### Crystals that contain antimony: band gaps

Below are the band gaps for 6 crystals that contain antimony, calculated with PBE0 as implemented in the unnamed code. The mean atomic mass column comes straight from the chemical formula rather than from the calculations.

| crystal | mean atomic mass (u) | band gap (eV) |
|---|---|---|
| YSb (rock salt) | 105.3 | 0.00 |
| InSb (zinc blende) | 118.3 | 0.91 |
| CoSb3 (skutterudite) | 106.1 | 1.24 |
| Mg3Sb2 (P-3m1) | 63.3 | 1.30 |
| Al2SbP (P-4m2) | 51.7 | 1.92 |
| Al2SbP (Pmc2_1) | 51.7 | 2.15 |

Al2SbP (Pmc2_1) has the largest band gap in the table at 2.15 eV, while YSb has the smallest at 0.00 eV. On the whole, a higher mean atomic mass goes along with a smaller band gap in this set. The trend breaks for InSb relative to YSb, where a higher mean atomic mass (118.3 u rather than 105.3 u) comes with a band gap that is larger, namely 0.91 eV rather than 0.00 eV.